Crystals that contain lanthanum: density and mean nearest-neighbour distance

The 11 crystals that contain lanthanum in the table below were treated with WC in SIESTA 5.4.2, and their calculated density and mean nearest-neighbour distance are listed. Mean atomic masses were computed from the chemical formulae and do not depend on the calculations.

```
crystal     structure  density (g/cm³)  mean nearest-neighbour distance (Å)  mean atomic mass (u)
LaPd3      Cu3Au type           10.489                                 2.95                 114.5
RbLaSe2          R-3m            4.771                                 3.13                  95.6
LaRh3B          Pm-3m            9.945                                 2.30                  91.7
Sr6Ca5La3          Pm            3.198                                 3.84                  81.6
Ca2LaGeP         P4mm            3.393                                 2.79                  64.5
LaYN2          P4/mmm            6.439                                 2.54                  64.0
La2CuO4        I4/mmm            6.836                                 2.20                  57.9
La3VO6          P-62m            4.672                                 2.13                  56.4
La6TiVO12       P-62m            4.647                                 2.11                  56.2
LaScTa2O8        C222            6.288                                 2.01                  56.1
KLaZr2O6         Amm2            5.399                                 2.20                  45.6
```

The highest density in the table is that of LaPd3 (10.489 g/cm³), and the lowest is that of Sr6Ca5La3 (3.198 g/cm³). We find no evident correlation between the density and the mean atomic mass across these crystals.